### Project table of crystals that contain tantalum with mean nearest-neighbour distance and maximum zone-centre phonon frequency without LO shift

What follows are 13 crystals that contain tantalum with their mean nearest-neighbour distance and maximum zone-centre phonon frequency without LO shift. Every value comes from our own rev-vdW-DF2 calculations in CP2K 2026.2.

```
crystal     structure  mean nearest-neighbour distance (Å)  max. phonon at Γ, no LO shift (cm⁻¹)
TaP            I4_1md                                2.529                                 407.4
Ta2C        CdI2 type                                2.185                                 652.0
TaSnSe4          P2/m                                2.639                                 206.9
TaSnSe4         P-6m2                                2.707                                 224.2
TaSeS           P-6m2                                2.542                                 388.6
TaMoSe2S2       P-6m2                                2.510                                 391.2
TaWS4           P-6m2                                2.447                                 412.1
ZrTaNb2N4       P-6m2                                2.210                                 640.9
TaNbS4          P-6m2                                2.475                                 399.4
HfTaSe4         P-6m2                                2.651                                 245.4
TaCuAg2Te4      P-42m                                2.660                                 213.8
HfTaC2         P4/mmm                                2.258                                 639.0
TaC          P6_3/mmc                                2.134                                 702.4
```

No crystal in the table has a mean nearest-neighbour distance above that of TaSnSe4 (P-6m2) (2.707 Å) or below that of TaC (2.134 Å). Crystals with a larger mean nearest-neighbour distance tend to have a lower maximum zone-centre phonon frequency without LO shift, though this is a tendency and not a strict rule. For TaSnSe4 (P-6m2) and TaSnSe4 (P2/m) the rule breaks down. The mean nearest-neighbour distance is 2.707 Å for TaSnSe4 (P-6m2) and 2.639 Å for TaSnSe4 (P2/m), while the maximum zone-centre phonon frequency without LO shift is 224.2 cm⁻¹ for TaSnSe4 (P-6m2) and 206.9 cm⁻¹ for TaSnSe4 (P2/m), so the maximum zone-centre phonon frequency without LO shift of TaSnSe4 (P-6m2) is higher.